Below are the change in volume per atom and density of states near the Fermi level of 8 point defects in crystals that contain selenium. They were calculated with VASP, using PBE.

| crystal | crystal structure | defect | change in volume (%) | DOS within 0.4 eV of the Fermi level (states/eV per atom) |
|---|---|---|---|---|
| PdSe2 | Pa-3 | 25% Co | −5.4 | 0.6 |
| Ti3SeS2 | P-6m2 | 16.7% V | −1.7 | 0.5 |
| FeSe | NiAs type | 12.5% As | −1.3 | 1.1 |
| CuSe2 | Pnnm | 6.25% S | −0.9 | 0.5 |
| AgSnSe2 | R-3m | In-doped, cell of 28 atoms | −0.4 | 0.3 |
| NiAsSe | P2_13 | Ge-doped, cell of 24 atoms | −0.2 | 0.5 |
| Cu2SeS | P3m1 | 16.7% Sb | 0.7 | 0.3 |
| Cu2SeO | P-4m2 | 25% F | 2.3 | 0.4 |

A larger change in volume per atom generally went together with a lower density of states near the Fermi level. Cu2SeO with 25% F was an exception when compared with In-doped AgSnSe2. Its change in volume per atom was larger, 2.3 % against −0.4 %, and yet its density of states near the Fermi level was higher, 0.4 states/eV per atom against 0.3 states/eV per atom.